### Crystals that contain aluminium: calculated shear modulus and formation energy

The following table summarizes the shear modulus and formation energy of 9 crystals that contain aluminium, as calculated with MACE 0.3.16 at the MACE-MPA-0 level.

<table>
<tr><th>crystal</th><th>shear modulus (GPa)</th><th>formation energy (eV/atom)</th></tr>
<tr><td>Al3InCd2O8 (R-3m)</td><td>64.8</td><td>-2.3132</td></tr>
<tr><td>SrAlGaTe4 (I222)</td><td>15.2</td><td>-0.8143</td></tr>
<tr><td>Al8CoNi4Cu (P2/m)</td><td>78.7</td><td>-0.5430</td></tr>
<tr><td>TaAlCo (Cmmm)</td><td>50.4</td><td>-0.1960</td></tr>
<tr><td>AlNi12SiGe2 (I4/mmm)</td><td>80.4</td><td>-0.3564</td></tr>
<tr><td>Al3InSe6 (Cm)</td><td>21.6</td><td>-0.7084</td></tr>
<tr><td>Ti4Al3Ga (Pmmm)</td><td>71.1</td><td>-0.4318</td></tr>
<tr><td>AlNi2AgTe4 (I-42m)</td><td>17.5</td><td>-0.1810</td></tr>
<tr><td>AlGaInAs3 (Cc)</td><td>26.7</td><td>-0.3470</td></tr>
</table>

Within this set, the formation energy and the shear modulus appear to be unrelated. Of all entries, AlNi12SiGe2 shows the highest shear modulus (80.4 GPa) and SrAlGaTe4 the lowest (15.2 GPa).